A comparison of maximum atomic spin moment and density of states near the Fermi level across films with (110) faces

Calculations with PW91 in SIESTA 5.4.2 provide the maximum atomic spin moment and density of states near the Fermi level of the 14 films with (110) faces shown in the table below. Relaxation of the crystal structures was carried out in advance with PBEsol.

```
crystal	crystal structure	film	max. spin moment of an atom (μB)	DOS within 0.2 eV of the Fermi level (states/eV per atom)
TiTaO4(110)	I4_1md	4.7 Å	0.7	0.409
Fe2CoRh(110)	P4/mmm	4.1 Å	3.1	0.692
MnRh2Ge(110)	Heusler	6.4 Å	4.2	0.720
MnCoNi2B2(110)	Fmm2	7.2 Å	3.5	0.721
MnFeNiPd(110)	P4mm	7.6 Å	4.2	0.727
TiMnCo2(110)	–	8 Å, Mn at the surface	3.6	0.780
TiGaCo2(110)	–	8 Å, Ga at the surface	0.5	0.813
FeNi(110)	P4/mmm	10.5 Å	3.0	0.835
Fe3Co(110)	P4/mmm	5.9 Å	2.8	0.855
FeCoNi2(110)	Pmmm	8.0 Å	2.9	0.879
InFeCo2(110)	Heusler	8.3 Å	2.8	0.913
MnRh(110)	CsCl type	8.5 Å	3.9	1.035
Mn2CoNi(110)	P4/mmm	8.1 Å	3.6	1.097
CoNiPt2(110)	Pmmm	4.3 Å	2.0	1.504
```

Comparing the density of states near the Fermi level with the maximum atomic spin moment across the table reveals no consistent pattern. A mean maximum atomic spin moment of 1.6 μB is found for the 3 crystals that contain titanium, as against 3.3 μB for the rest of the table.